### Table of lattice parameter c, volume per atom and lattice parameter b for crystals of space group C222 that contain arsenic

The table below lists the lattice parameter c, volume per atom and lattice parameter b of 6 crystals of space group C222 that contain arsenic, all calculated with MACE-MPA-0+D3(BJ) in MACE 0.3.16.

```
crystal,c (Å),volume per atom (Å³),b (Å)
AlGa5As6,5.67,22.8,17.0216
Al2Ga3InAs6,5.74,23.8,17.2655
Al2InAs3,5.82,24.5,17.4082
AlGa3In2As6,5.85,24.8,17.4350
Ga2InAs3,5.86,24.8,17.4556
Al6Sb4AsP,5.92,26.1,17.8393
```

Lattice parameter b and volume per atom tend to move together here. The crystals with a larger lattice parameter b mostly show a larger volume per atom.